## Crystals that contain silicon, with calculated volume per atom, elastic constant C11 and formation energy

This table lists the volume per atom, elastic constant C11 and formation energy of 12 crystals that contain silicon. All values were calculated with PBE in CP2K 2026.2. Expect volumes from PBE to be slightly above measured ones, and densities slightly below.

```json
[
  {"crystal": "CoSi", "structure": "P2_13", "volume per atom (Å³)": 10.85, "C11 (GPa)": 359.84, "formation energy (eV/atom)": -0.5165},
  {"crystal": "CoRuSi2", "structure": "P4/mmm", "volume per atom (Å³)": 11.76, "C11 (GPa)": 355.06, "formation energy (eV/atom)": -0.4182},
  {"crystal": "CoNiSi", "structure": "half-Heusler", "volume per atom (Å³)": 13.00, "C11 (GPa)": 160.96, "formation energy (eV/atom)": -0.0194},
  {"crystal": "HfSiC2", "structure": "R3m", "volume per atom (Å³)": 13.22, "C11 (GPa)": 287.34, "formation energy (eV/atom)": -0.0893},
  {"crystal": "RuSi", "structure": "P2_13", "volume per atom (Å³)": 13.34, "C11 (GPa)": 286.34, "formation energy (eV/atom)": -0.5851},
  {"crystal": "TiSi", "structure": "rock salt", "volume per atom (Å³)": 16.46, "C11 (GPa)": 256.73, "formation energy (eV/atom)": -0.4562},
  {"crystal": "Si5Ge", "structure": "P3m1", "volume per atom (Å³)": 20.93, "C11 (GPa)": 174.53, "formation energy (eV/atom)": 0.0118},
  {"crystal": "CdSiAs2", "structure": "I-42d", "volume per atom (Å³)": 24.98, "C11 (GPa)": 91.76, "formation energy (eV/atom)": -0.1314},
  {"crystal": "SiPbO4", "structure": "F-43m", "volume per atom (Å³)": 25.07, "C11 (GPa)": 85.03, "formation energy (eV/atom)": -1.3992},
  {"crystal": "ZnHgSiTe4", "structure": "I-4", "volume per atom (Å³)": 33.79, "C11 (GPa)": 41.21, "formation energy (eV/atom)": -0.1955},
  {"crystal": "SiPb3", "structure": "R3m", "volume per atom (Å³)": 37.55, "C11 (GPa)": 47.43, "formation energy (eV/atom)": 0.3800},
  {"crystal": "Rb2PtSi2", "structure": "P-3m1", "volume per atom (Å³)": 41.94, "C11 (GPa)": 17.63, "formation energy (eV/atom)": -0.0231}
]
```

Across the table, a higher elastic constant C11 tends to go with a smaller volume per atom. Compare RuSi with CoNiSi. Although RuSi has the higher elastic constant C11 (286.34 GPa, against 160.96 GPa), its volume per atom of 13.34 Å³ is larger than the 13.00 Å³ of CoNiSi. CoSi has the highest elastic constant C11 in the table, at 359.84 GPa. The lowest elastic constant C11 belongs to Rb2PtSi2, at 17.63 GPa. Of the crystals in the table, 3 contain cobalt. Their elastic constant C11 averages 291.95 GPa, while the other crystals average 143.11 GPa.